# Crystals of space group R3: mean nearest-neighbour distances

The table below gives the mean nearest-neighbour distances of 16 crystals of space group R3, calculated with CHGNet 0.3.0 in the chgnet package. The column for mean atomic mass requires no calculation, since it follows from the formula.

<table>
<tr><th>crystal</th><th>mean atomic mass (u)</th><th>mean nearest-neighbour distance (Å)</th></tr>
<tr><td>AlB5N6</td><td>14</td><td>1.60</td></tr>
<tr><td>KNiP3O9</td><td>24</td><td>1.66</td></tr>
<tr><td>Hf3Si3N8</td><td>52</td><td>1.81</td></tr>
<tr><td>InNi2PO6</td><td>36</td><td>1.84</td></tr>
<tr><td>MgTi2NiO6</td><td>27</td><td>1.91</td></tr>
<tr><td>AlGa3O6</td><td>33</td><td>1.92</td></tr>
<tr><td>InNi2AsO6</td><td>40</td><td>1.94</td></tr>
<tr><td>Li2TaNbO6</td><td>38</td><td>1.95</td></tr>
<tr><td>TiFe3O6</td><td>31</td><td>1.96</td></tr>
<tr><td>ScAlGaInO6</td><td>35</td><td>1.98</td></tr>
<tr><td>KLiTa2O6</td><td>50</td><td>2.02</td></tr>
<tr><td>TaNbAg2O6</td><td>59</td><td>2.03</td></tr>
<tr><td>InNi2SbO6</td><td>45</td><td>2.04</td></tr>
<tr><td>Mn2InBiO6</td><td>53</td><td>2.05</td></tr>
<tr><td>LaScFeBiO6</td><td>54</td><td>2.11</td></tr>
<tr><td>Co3NiSi4</td><td>43</td><td>2.31</td></tr>
</table>

At 2.31 Å, the mean nearest-neighbour distance of Co3NiSi4 is the largest in the table. That of AlB5N6, at 1.60 Å, is the smallest. Crystals with a larger mean nearest-neighbour distance tend, on the whole, to have a higher mean atomic mass as well. This does not hold for ScAlGaInO6 and Hf3Si3N8. The mean nearest-neighbour distance of ScAlGaInO6 is larger, at 1.98 Å against 1.81 Å, but its mean atomic mass is lower, at 35 u against 52 u. Likewise, Co3NiSi4 has a larger mean nearest-neighbour distance than TaNbAg2O6, at 2.31 Å against 2.03 Å, but a lower mean atomic mass, at 43 u against 59 u. For InNi2PO6 1.84 Å, InNi2AsO6 1.94 Å, InNi2SbO6 2.04 Å, in which one element is replaced by the next one down its group, the mean nearest-neighbour distance rises each time. Whether each of these crystals can be made is not something these calculations reveal, and a number of them exist only on paper.